We calculated the change in volume per atom and distance to the site's neighbours of 8 point defects in crystals that contain sulfur with vdW-DF3-opt2 in Quantum ESPRESSO 7.5. The table collects the results.

```
crystal      crystal structure                      defect  change in volume (%)  mean distance to neighbours (Å)
Bi3Te2S                  P-3m1  Pb-doped, cell of 36 atoms                 -0.02                             3.20
Ge8Se7S                     Pm   I-doped, cell of 32 atoms                  0.86                             3.00
HfS3                    P2_1/m   I-doped, cell of 32 atoms                  1.25                             2.88
SnS2                  I4_1/amd  Pb-doped, cell of 24 atoms                  1.40                             2.69
HfPtSn2S8                 P3m1  Se-doped, cell of 36 atoms                  0.63                             2.69
Zn5Cd2Se2S5                R3m                      25% Sb                  1.24                             2.68
PtS2                 CdI2 type                    2.78% Sb                  0.72                             2.63
CuInS2                   I-42d  As-doped, cell of 32 atoms                  0.77                             2.47
```

In the table, the largest change in volume per atom belongs to Pb-doped SnS2 (1.40 %) and the smallest change in volume per atom to Pb-doped Bi3Te2S (-0.02 %). Across the table, the distance to the site's neighbours gives no clear indication of the change in volume per atom. The distance to the site's neighbours of Se-doped HfPtSn2S8 (2.69 Å) is close to that of Zn5Cd2Se2S5 with 25% Sb (2.68 Å), whereas their change in volume per atom differs clearly, at 0.63 % and 1.24 %.